# Crystals with the rutile structure: formation energy, mean nearest-neighbour distance and lattice parameter c

This table covers formation energy, mean nearest-neighbour distance and lattice parameter c for 14 crystals with the rutile structure. The numbers come from calculations. They were run in MACE with MACE-MPA-0. The mean atomic mass is known from the formula alone. The calculations do not produce it.

```
crystal  mean atomic mass (u)  formation energy (eV/atom)  mean nearest-neighbour distance (Å)  c (Å)
SiO2                    20.03                      -2.776                                1.779  2.698
NbO2                    41.63                      -2.591                                2.025  2.951
TiO2                    26.62                      -3.180                                1.960  2.967
CuO2                    31.85                      -0.274                                1.907  2.971
RhO2                    44.97                      -0.936                                1.980  3.123
OsO2                    74.08                      -1.058                                1.971  3.179
Zr2N                    65.48                      -1.259                                2.272  3.297
SbO2                    51.25                      -1.398                                2.151  3.381
AuO2                    76.32                      -0.025                                2.054  3.398
TiS2                    37.33                      -1.167                                2.374  3.416
TiSe2                   68.60                      -0.969                                2.503  3.573
OsS2                    84.78                      -0.129                                2.314  3.657
RuS2                    55.06                      -0.259                                2.318  3.675
OsSe2                  116.06                       0.030                                2.464  3.873
```

The top value of the formation energy belongs to OsSe2: 0.030 eV/atom. The bottom value belongs to TiO2: -3.180 eV/atom. Compare the lattice parameter c with the formation energy. Crystals with a larger lattice parameter c mostly have a higher formation energy too. This is a tendency, not a rule.

Not every pair fits. SbO2 has the larger lattice parameter c, 3.381 Å compared with 2.971 Å for CuO2. Its formation energy, -1.398 eV/atom, is lower than the -0.274 eV/atom of CuO2. TiS2 and RhO2 break the tendency too. TiS2 has the larger lattice parameter c, with 3.416 Å against 3.123 Å. Yet its formation energy is lower. It is -1.167 eV/atom, against -0.936 eV/atom for RhO2. Compare NbO2 with CuO2. The lattice parameter c is almost equal, 2.951 Å against 2.971 Å. The formation energy is not: -2.591 eV/atom against -0.274 eV/atom.